This table holds calculated values of the density and mean nearest-neighbour distance for 17 crystals of space group Fddd, obtained with PET-MAD-S 1.6 in UPET. Unlike the other values, the mean atomic mass follows from the formula and requires no calculation.

```
crystal    mean atomic mass (u)  density (g/cm³)  mean nearest-neighbour distance (Å)
TiSi2                     34.68             4.16                                 2.52
LiAuO                     73.30             9.47                                 2.00
TaSi2                     79.04             9.18                                 2.55
Rb2Pd3Se4                 89.56             5.45                                 2.74
K2VAgS4                   45.66             2.90                                 2.49
K2AgSbS4                  54.51             3.15                                 2.62
Rb2Pd3Te4                111.18             5.74                                 2.92
K2TaAgS4                  61.91             3.68                                 2.58
Rb2Pd3S4                  68.72             4.57                                 2.62
Mg2Cu                     37.39             3.50                                 2.67
Al2Ru                     51.68             6.22                                 2.57
HfSi2                     78.22             8.12                                 2.63
NbSi2                     49.69             5.69                                 2.56
Rb2TaAgS4                 73.50             4.06                                 2.61
Na2SO4                    20.29             2.71                                 1.72
Cs2TaAgS4                 85.36             4.30                                 2.64
NbSn2                    110.11             8.15                                 2.89
```

Rb2Pd3Te4 has the largest mean nearest-neighbour distance in the table, 2.92 Å, and Na2SO4 has the smallest, 1.72 Å. The table shows a general tendency for the mean atomic mass to increase along with the mean nearest-neighbour distance, although not in every case. The tendency does not hold for Mg2Cu and TaSi2. With 2.67 Å against 2.55 Å, Mg2Cu has the larger mean nearest-neighbour distance, yet its mean atomic mass is lower: 37.39 u against 79.04 u. A close match in mean nearest-neighbour distance, 2.52 Å for TiSi2 and 2.55 Å for TaSi2, comes here with a clear gap in mean atomic mass, 34.68 u against 79.04 u.